We calculated the maximum atomic spin moment and maximum gap near the Fermi level of 6 scandium vacancies with PBE, using SIESTA 5.4.2. The table shows the results. All structures used here had first been relaxed with PBEsol.

| crystal | crystal structure | defect | max. spin moment of an atom (μB) | max. gap near the Fermi level (eV) |
|---|---|---|---|---|
| Sc2AlGaO6 | R3 | Sc vacancy (site 2 of 2), cell of 39 atoms | 0.423 | 4.264 |
| NaScO2 | R-3m | Sc vacancy, cell of 27 atoms | 0.359 | 4.256 |
| YScO3 | C2/m | Sc vacancy, cell of 29 atoms | 0.498 | 2.723 |
| ScAlTeC | R3m | Sc vacancy, cell of 27 atoms | 0.499 | 0.371 |
| Sc3Zn2InO8 | Cm | Sc vacancy (site 1 of 3), cell of 27 atoms | 0.247 | 2.484 |
| Sc2Si2O7 | C2/m | Sc vacancy, cell of 32 atoms | 0.474 | 4.355 |

No clear connection between the maximum gap near the Fermi level and the maximum atomic spin moment can be seen in this table. The largest maximum gap near the Fermi level belongs to the Sc vacancy in Sc2Si2O7, at 4.355 eV, while the Sc vacancy in ScAlTeC has the smallest, at 0.371 eV.